# Calculated densities of states near the Fermi level, crystals that contain cobalt

We calculate densities of states near the Fermi level for 13 crystals that contain cobalt with r2SCAN, running GPAW, and list the results below. The structures come from an earlier relaxation with PBEsol, a different method from the one used here. The mean atomic mass is not a calculated result. It follows directly from the formula.

```
crystal	structure	mean atomic mass (u)	DOS within 0.2 eV of the Fermi level (states/eV per atom)
TiCo2	cubic Laves	55.24	1.28
Ta3Co2Mo	Fmm2	126.11	0.82
Al2CoRu	P4/mmm	53.49	0.45
CoWSi2Ge2	P4/mmm	74.03	0.23
Nb3Co3SiGe2	P-62m	69.87	0.65
CoSbS	Pmn2_1	70.92	0.08
LaCo2B2	I4/mmm	55.68	0.39
Sc6CoTe2	P-62m	64.87	1.12
Co3N2	I4/mmm	40.96	0.17
CoPtB	Ima2	88.27	0.83
Ti3Co3SiGe2	P-62m	54.86	0.64
Co2Ni2Si3Ge	Pm	49.02	0.31
Co2C	Pnnm	43.29	0.81
```

The density of states near the Fermi level is highest for TiCo2 (1.28 states/eV per atom) and lowest for CoSbS (0.08 states/eV per atom). The mean atomic mass does not follow the density of states near the Fermi level in any clear way here.